Below you will find volume per atom and lattice parameter c of 6 crystals with the rutile structure that contain germanium. The numbers come from r2SCAN calculations run in GPAW. The mean atomic mass in the table is not a calculated result. It follows directly from the formula.

| crystal | mean atomic mass (u) | volume per atom (Å³) | c (Å) |
|---|---|---|---|
| GeO2 | 34.88 | 9.344 | 2.874 |
| GeS2 | 45.58 | 20.009 | 3.448 |
| CaGe2 | 61.78 | 32.769 | 6.119 |
| CoGe2 | 68.06 | 16.513 | 3.116 |
| GeSe2 | 76.86 | 23.648 | 3.731 |
| GeTe2 | 109.28 | 30.486 | 4.152 |

The ranking by lattice parameter c matches the ranking by volume per atom all the way through. Going down the group in the series GeO2 9.344 Å³, GeS2 20.009 Å³, GeSe2 23.648 Å³, GeTe2 30.486 Å³, the volume per atom rises at every step.